The table below lists the maximum shift of a host atom and defect formation energy of 6 aluminium interstitials, calculated with PBEsol in the unnamed code.

```json
[
  {"crystal": "AlN", "crystal structure": "wurtzite", "defect": "Al interstitial, cell of 49 atoms", "max. shift of a host atom (Å)": 0.9, "defect formation energy (eV)": 12.26},
  {"crystal": "AlGaIn2N4", "crystal structure": "P2_1", "defect": "Al interstitial, cell of 33 atoms", "max. shift of a host atom (Å)": 1.4, "defect formation energy (eV)": 4.21},
  {"crystal": "Al2GaIn2P5", "crystal structure": "R3m", "defect": "Al interstitial, cell of 31 atoms", "max. shift of a host atom (Å)": 2.3, "defect formation energy (eV)": 2.58},
  {"crystal": "AlIn5As6", "crystal structure": "Cm", "defect": "Al interstitial, cell of 37 atoms", "max. shift of a host atom (Å)": 0.1, "defect formation energy (eV)": 2.47},
  {"crystal": "AlInBAs3", "crystal structure": "Imm2", "defect": "Al interstitial, cell of 31 atoms", "max. shift of a host atom (Å)": 1.4, "defect formation energy (eV)": 1.49},
  {"crystal": "Cd2SnO4", "crystal structure": "Pbam", "defect": "Al interstitial, cell of 29 atoms", "max. shift of a host atom (Å)": 1.1, "defect formation energy (eV)": 0.63}
]
```

The Al interstitial in Al2GaIn2P5 has the largest maximum shift of a host atom in the table, at 2.3 Å, whereas the smallest maximum shift of a host atom belongs to the Al interstitial in AlIn5As6, at 0.1 Å. No clear trend links the defect formation energy to the maximum shift of a host atom in these results. The defects considered here carry no charge. Their energies are given for atoms exchanged with the pure elements.